Below are maximum atomic spin moment and band gap of 11 crystals that contain oxygen. All values were calculated in CP2K with LDA.

```
crystal,max. spin moment of an atom (μB),band gap (eV)
Cr2CoNiO8 (C2/m),0.0,0.00
CdNiO2 (R-3m),1.4,0.00
VO2 (rutile),1.0,0.00
CoPO3 (P4mm),0.0,0.00
V2O3 (R-3c),1.0,0.00
TiMnO4 (Cmmm),2.7,0.24
ZnNiO2 (R-3m),1.5,0.26
BiFeO3 (P4mm),3.8,0.38
Mg4CdCuO6 (P2/m),0.6,0.68
ScFeBiSbO6 (R3),4.1,0.98
NaCrO2 (R-3m),3.0,1.05
```

Crystals with a larger band gap mostly have a larger maximum atomic spin moment. Compared with CdNiO2, Mg4CdCuO6 has the larger band gap (0.68 eV against 0.00 eV), yet its maximum atomic spin moment of 0.6 μB is smaller than the 1.4 μB of CdNiO2.